# Minimum direct gaps of crystals of space group C2/m

GPAW calculations with LDA give the minimum direct gaps listed here for 9 crystals of space group C2/m. The crystal structures were relaxed beforehand with PBE. The mean atomic mass is not a calculated result. It follows from the formula.

| crystal | minimum direct gap (eV) | mean atomic mass (u) |
|---|---|---|
| Al4GaN5 | 3.491 | 25 |
| AlInO3 | 1.875 | 38 |
| GaBiO3 | 1.712 | 65 |
| Ti3SiO8 | 1.272 | 25 |
| Na2AgBi3S6 | 1.258 | 81 |
| AlGa6N7 | 0.800 | 39 |
| Pb5Te4Se | 0.707 | 163 |
| Sr2InSbN4 | 0.558 | 58 |
| Sn3Pb4Te7 | 0.316 | 148 |

Crystals with a higher mean atomic mass mostly have a smaller minimum direct gap. Compare GaBiO3 and AlGa6N7: the mean atomic mass is higher for GaBiO3 (65 u, against 39 u), but the minimum direct gap is larger (1.712 eV, against 0.800 eV). The tendency also fails for Na2AgBi3S6 and Sr2InSbN4. With 81 u against 58 u, Na2AgBi3S6 has the higher mean atomic mass, while its minimum direct gap is larger: 1.258 eV against 0.558 eV. Mean minimum direct gap: 2.055 eV for the 3 crystals that contain aluminium, 0.971 eV for the rest. The minimum direct gap is largest for Al4GaN5, at 3.491 eV, and smallest for Sn3Pb4Te7, at 0.316 eV.